**Elastic constant C12, maximum zone-centre phonon frequency without LO shift, formation energy and lattice parameter a of crystals with the Heusler structure that contain ruthenium**

The table lists elastic constant C12, maximum zone-centre phonon frequency without LO shift, formation energy and lattice parameter a for 9 crystals with the Heusler structure that contain ruthenium. All values were calculated with SevenNet-l3i5 in SevenNet 0.13.0.

| crystal | C12 (GPa) | max. phonon at Γ, no LO shift (cm⁻¹) | formation energy (eV/atom) | a (Å) |
|---|---|---|---|---|
| FeRu2Pb | 136.82 | 170.4 | 0.3712 | 6.2835 |
| CdFe2Ru | 150.20 | 172.3 | 0.3436 | 6.1742 |
| GaFe2Ru | 152.32 | 163.6 | -0.0162 | 5.9410 |
| ZnFe2Ru | 178.29 | 186.8 | 0.0881 | 5.9177 |
| Ru2SiAs | 190.58 | 204.9 | -0.2241 | 5.9994 |
| CoCu2Ru | 208.26 | 254.2 | 0.3480 | 5.8569 |
| FeRu2Sn | 210.86 | 213.7 | 0.0301 | 6.1807 |
| TaAgRu2 | 212.55 | 216.2 | 0.0132 | 6.3428 |
| AlRu2Mo | 226.61 | 284.7 | -0.5069 | 6.1205 |

The maximum zone-centre phonon frequency without LO shift ranges from 163.6 cm⁻¹ for GaFe2Ru to 284.7 cm⁻¹ for AlRu2Mo. A tendency is seen: as the maximum zone-centre phonon frequency without LO shift rises, the elastic constant C12 mostly rises with it. Against this trend, the elastic constant C12 of FeRu2Pb (136.82 GPa) is lower than that of GaFe2Ru (152.32 GPa), even though the maximum zone-centre phonon frequency without LO shift of FeRu2Pb (170.4 cm⁻¹) is higher than that of GaFe2Ru (163.6 cm⁻¹).